# Calculated values of band gap and ionisation energy for films that contain indium

The table below lists the band gap and ionisation energy of 7 films that contain indium, as they were calculated with PBE+D4 in VASP. The calculations started from structures that had already been relaxed with PBE.

```
crystal,crystal structure,film,band gap (eV),ionisation energy (eV)
In2Se3(100),Imm2,4.2 Å,1.8,5.8
InHO2(100),Pmn2_1,6.7 Å,1.6,6.7
GaInSbAs(11-20),P3m1,4.4 Å,1.6,5.2
In2TeC(11-20),R3m,4.0 Å,1.0,5.0
In2SbP(11-20),–,"9 Å, Sb at the surface",0.9,4.9
In4BiSbP2(11-20),–,"9 Å, Bi at the surface",0.8,4.6
Al2Ga2InSb5(11-20),R3m,8.9 Å,0.7,4.7
```

Where the band gap was larger, the ionisation energy was mostly higher too. This did not hold for In2Se3(100) and InHO2(100). The band gap of In2Se3(100) was larger (1.8 eV against 1.6 eV), while its ionisation energy was lower (5.8 eV against 6.7 eV).

The values of the band gap spanned the range between Al2Ga2InSb5(11-20), with 0.7 eV, and In2Se3(100), with 1.8 eV. Splitting the table into the 4 crystals that contain antimony and the rest gave mean values of the band gap of 1.0 eV and 1.5 eV, respectively.